Listed here are the work function and density of states near the Fermi level of 9 films with (100) faces, as obtained from RPBE calculations run in GPAW 26.7.0. We took the crystal structures from an earlier relaxation with PBE.

```
crystal	crystal structure	film	work function (eV)	DOS within 0.2 eV of the Fermi level (states/eV per atom)
TiSi(100)	Pnma	16.3 Å	2.83	0.5
ZrTiSi2(100)	Pmn2_1	5.6 Å	3.76	0.5
InBi(100)	–	10 Å, Bi at the surface	3.82	0.4
In2BiAs(100)	–	10 Å, As at the surface	4.09	0.3
NiPdSiGe(100)	Pmn2_1	7.0 Å	4.37	0.4
Ti2TeO3(100)	–	9 Å, Te at the surface	4.42	0.4
Si2Ge3Sn6Pb(100)	C2	6.6 Å	4.44	0.4
TiGe2(100)	Fddd	5.1 Å	4.52	0.5
TiCoSi(100)	Pnma	12.2 Å	4.70	0.9
```

The work function ranges from 2.83 eV for TiSi(100) to 4.70 eV for TiCoSi(100). For this set of crystals, the work function and the density of states near the Fermi level appear to vary independently of each other. If we separate the 3 crystals that contain germanium from the rest, their mean work function is 4.44 eV, against 3.94 eV for the rest.